I ran PBEsol calculations in VASP for 10 crystals that contain silver. The table gives the resulting shear modulus and Debye temperature for each of them.

```
crystal                   shear modulus (GPa)  elastic Debye temperature (K)
AgWO3 (cubic perovskite)                 59.2                            368
LaAg3B2 (P6/mmm)                         55.9                            340
AgInTe2 (P4/mmm)                         25.9                            207
GdAg (CsCl type)                         25.8                            194
InAg3 (Pmm2)                             24.4                            199
BaAg2Se2 (I4/mmm)                        22.3                            205
Li3Ag (P6_3/mmc)                         14.2                            272
NaAg3Cl4 (Pm-3m)                         10.9                            183
AgReO4 (I4_1/a)                          10.5                            169
KAg2Cl3 (Immm)                            6.2                            142
```

Crystals with a higher shear modulus mostly have a higher Debye temperature as well. Among the exceptions I count GdAg and Li3Ag. Here the crystal with the higher shear modulus, GdAg (25.8 GPa against 14.2 GPa), has the lower Debye temperature (194 K against 272 K). Of all entries, AgWO3 has the highest shear modulus, at 59.2 GPa, and KAg2Cl3 the lowest, at 6.2 GPa.